The band gap and effective hole mass listed here for 7 crystals of two elements are calculated values. We obtained them with TASK in GPAW. The crystal structures were relaxed beforehand with a different method, HSE06. No calculation went into the mean atomic mass. It is derived from the formula of each crystal.

```
crystal,structure,band gap (eV),mean atomic mass (u),hole mass (mₑ)
BaO2,I4/mmm,3.7,56,3.266
InP,zinc blende,1.8,73,0.214
HfSe2,P4_2/nmc,1.2,112,0.372
ZnTe,P6_422,1.5,96,0.257
SnSe2,I-42d,2.5,92,0.726
BaO,NiAs type,3.8,77,0.929
SiGe,P-6m2,1.0,50,0.199
```

The largest band gap here is that of BaO, 3.8 eV, and the smallest is that of SiGe, 1.0 eV. As a rule, the effective hole mass is larger where the band gap is larger. This is a tendency, not a strict law. Compare InP with HfSe2. Although InP has the larger band gap (1.8 eV, against 1.2 eV), its effective hole mass of 0.214 mₑ is smaller than the 0.372 mₑ of HfSe2.